Here are the mean nearest-neighbour distance, Fermi velocity and degree of spin polarisation near the Fermi level for 8 crystals of the CsCl type. All values were calculated with PBEsol, using VASP.

| crystal | mean nearest-neighbour distance (Å) | mean Fermi velocity (×10⁵ m/s) | degree of spin polarisation (%) |
|---|---|---|---|
| TmCd | 3.20 | 0.901 | 85 |
| DyMg | 3.27 | 0.441 | 86 |
| SmCd | 3.30 | 0.839 | 87 |
| TiIn | 2.89 | 2.367 | 5 |
| TiAg | 2.80 | 2.854 | 2 |
| RhRu | 2.62 | 2.962 | 11 |
| ZnFe | 2.49 | 2.845 | 51 |
| MnAl | 2.52 | 2.632 | 83 |

The mean nearest-neighbour distance ranges from 2.49 Å for ZnFe to 3.30 Å for SmCd. As a rule, a larger mean nearest-neighbour distance goes with a lower Fermi velocity in this table, with some exceptions. Compare TiAg and MnAl: the mean nearest-neighbour distance is larger for TiAg (2.80 Å, against 2.52 Å), but the Fermi velocity is higher (2.854 ×10⁵ m/s, against 2.632 ×10⁵ m/s).